Each row of the table is one of 8 films with (100) faces, and the columns give the ionisation energy, mean nearest-neighbour distance and surface energy. All values come from calculations with r2SCAN, run in the unnamed code.

\begin{tabular}{lrrrrr}
\hline
crystal & crystal structure & film & ionisation energy (eV) & mean nearest-neighbour distance (Å) & surface energy (J/m²) \\
\hline
InTlS2(100) & I4/mcm & 15.5 Å & 6.1 & 2.695 & 0.2 \\
SrAlGaSe4(100) & P4/nbm & 11.5 Å & 6.3 & 2.520 & 0.3 \\
BaLi2GeS4(100) & I-42m & 16.7 Å & 6.4 & 2.400 & 0.5 \\
Cu2GeSe2S(100) & Cmc2\_1 & 5.8 Å & 5.2 & 2.281 & 0.2 \\
MgZn4O5(100) & C2/m & 17.4 Å & 4.9 & 2.031 & 2.2 \\
ZnO(100) & P4\_2/mnm & 5.5 Å & 5.4 & 1.861 & 0.7 \\
TiO2(100) & Pbcn & 9.1 Å & 8.1 & 1.838 & 1.5 \\
WO3(100) & P4/ncc & 7.9 Å & 8.9 & 1.765 & 0.9 \\
\hline
\end{tabular}

The mean surface energy is 1.3 J/m² for the 4 crystals that contain oxygen and 0.3 J/m² for all the others. The mean nearest-neighbour distance and the surface energy tend to run in opposite directions here: a larger mean nearest-neighbour distance usually comes with a lower surface energy. MgZn4O5(100) and WO3(100) go against this tendency. The mean nearest-neighbour distance of MgZn4O5(100) (2.031 Å) is larger than that of WO3(100) (1.765 Å), yet its surface energy (2.2 J/m²) is higher than the surface energy of WO3(100) (0.9 J/m²).